Using r2SCAN in VASP 6.6.1, we calculated the gap between filled and empty levels and defect formation energy of 11 point defects in crystals that contain scandium, and the results are listed below.

```
crystal	crystal structure	defect	gap between filled and empty levels (eV)	defect formation energy (eV)
ScInSi2O7	C2	Si interstitial, cell of 34 atoms	2.356	3.882
Sc4In3N7	C2/m	In-on-Sc antisite (site 1 of 2), cell of 28 atoms	2.050	4.518
ScInN2	Pmm2	In-on-Sc antisite (site 3 of 3), cell of 24 atoms	1.828	4.308
YScAlInN4	P2/m	Sc-on-Al antisite, cell of 32 atoms	1.625	-1.834
Sc3Ga2InN6	P3m1	Sc-on-In antisite, cell of 48 atoms	1.481	-4.576
ScZn3AlO6	R3m	O vacancy (site 6 of 6), cell of 32 atoms	1.385	5.952
YSc3AlN5	Cm	N vacancy (next to 4 Sc and 2 Y), cell of 49 atoms	0.000	4.141
Y2Sc3N5	C2/m	N vacancy (next to 2 Sc and 4 Y), cell of 29 atoms	0.000	3.882
Sc2GeTe4	I-4m2	Sc vacancy (site 1 of 2), cell of 34 atoms	0.000	4.106
ScNiSb	half-Heusler	Sb interstitial, cell of 25 atoms	0.000	5.905
Sc2GaInN4	P3m1	Sc interstitial, cell of 33 atoms	0.000	2.796
```

Knowing the gap between filled and empty levels of a crystal in this set tells you little about its defect formation energy. Of the crystals listed, 6 contain indium. Their mean gap between filled and empty levels is 1.557 eV, while the others have a mean of 0.277 eV.